Densities of states near the Fermi level of crystals of space group C2/m

Calculated values of densities of states near the Fermi level are reported here for 11 crystals of space group C2/m. They were obtained with VASP at the r2SCAN level. The crystal structures had previously been relaxed with PBE. The mean atomic mass requires no calculation, being determined by the composition of each crystal. Calculations of this kind do not show whether all of these crystals can be made, and some of them exist only on paper.

| crystal | mean atomic mass (u) | DOS within 0.2 eV of the Fermi level (states/eV per atom) |
|---|---|---|
| Ti4NbN5 | 35.4 | 0.420 |
| TiW2 | 138.5 | 0.873 |
| Al4Ni3 | 40.6 | 0.483 |
| Sr2ZrCN4 | 41.8 | 0.403 |
| MnFe3 | 55.6 | 0.783 |
| WAs2 | 111.2 | 0.373 |
| Co2IrRu | 102.8 | 1.115 |
| Zr2TiNbN4 | 47.4 | 0.373 |
| ZrCS | 45.1 | 0.223 |
| HfTi3N4 | 47.3 | 0.410 |
| Cr2FeAuO4 | 52.6 | 0.281 |

The density of states near the Fermi level ranges from 0.223 states/eV per atom for ZrCS to 1.115 states/eV per atom for Co2IrRu. We find no consistent trend linking the density of states near the Fermi level to the mean atomic mass among the entries listed. A mean density of states near the Fermi level of 0.333 states/eV per atom is found for the 3 crystals that contain zirconium, and a mean of 0.592 states/eV per atom for all others.